# Calculated lattice parameter a, band gap and density of crystals of space group P4_2/mnm that contain oxygen

For 9 crystals of space group P4_2/mnm that contain oxygen, the lattice parameter a, band gap and density were calculated with WC using SIESTA, and the results are collected in the following table. Unlike the other columns, the mean atomic mass is not calculated but is fixed by the chemical formula.

```
crystal  a (Å)  band gap (eV)  mean atomic mass (u)  density (g/cm³)
MgO       5.55          3.177                    20             2.63
VO2       4.57          0.000                    28             4.78
CrO2      4.39          0.000                    28             4.99
NiO       5.53          0.000                    37             5.71
ZnO       5.52          0.936                    41             5.47
MoO2      4.91          0.000                    43             6.51
SnO2      4.79          0.446                    50             6.70
CdO       6.10          0.000                    64             6.28
HfO2      4.81          3.817                    70             9.39
```

Of all the entries, CrO2 shows the smallest lattice parameter a and CdO the largest, with values of 4.39 Å and 6.10 Å respectively. For the crystals listed, the band gap and the lattice parameter a appear to vary independently of each other.